# Crystals of space group Cm that contain silicon: volume per atom, maximum zone-centre phonon frequency without LO shift, Young's modulus and minimum optical phonon frequency

Below are 14 crystals of space group Cm that contain silicon with their volume per atom, maximum zone-centre phonon frequency without LO shift, Young's modulus and minimum optical phonon frequency. All values were calculated with MACE-MPA-0 using MACE.

```
crystal      volume per atom (Å³)  max. phonon at Γ, no LO shift (cm⁻¹)  Young's modulus (GPa)  min. optical phonon at Γ (cm⁻¹)
Si5GePb2                     25.3                                367.42                  42.67                               43
Co5Ir3Si8                    12.8                                411.72                 206.59                               55
Ta7WSi2C6                    12.6                                615.28                 269.54                               56
Co2Pt5RuSi8                  14.3                                403.81                 205.68                               57
Co5Pd3Si8                    12.8                                388.78                 184.68                               58
CoNi2PdSi8                   14.0                                341.74                 108.85                               59
Ti7NiSi8                     14.5                                414.08                 166.73                               63
ZrSi5SnC5                    13.1                                765.61                 179.57                               73
CoNiSiS4                     16.3                                353.29                  87.27                               88
Ti4SiGe3                     17.2                                318.38                 121.74                               99
SiGe4C5                      12.1                                830.27                 223.16                              103
MoSi3C4                      11.1                                788.05                 259.20                              108
W2Si3Ge                      13.9                                381.14                 441.24                              125
TaMo2Si5Ge                   14.1                                380.95                 369.36                              144
```

As a tendency, a higher maximum zone-centre phonon frequency without LO shift goes with a smaller volume per atom. For Ti7NiSi8 and W2Si3Ge the order is different: Ti7NiSi8 has the higher maximum zone-centre phonon frequency without LO shift (414.08 cm⁻¹ versus 381.14 cm⁻¹), while its volume per atom (14.5 Å³) is larger than that of W2Si3Ge (13.9 Å³). Si5GePb2 has the largest volume per atom (25.3 Å³), while MoSi3C4 has the smallest volume per atom (11.1 Å³). Crystals that contain carbon (4 in the table) average 12.2 Å³ in volume per atom, and the rest 15.5 Å³.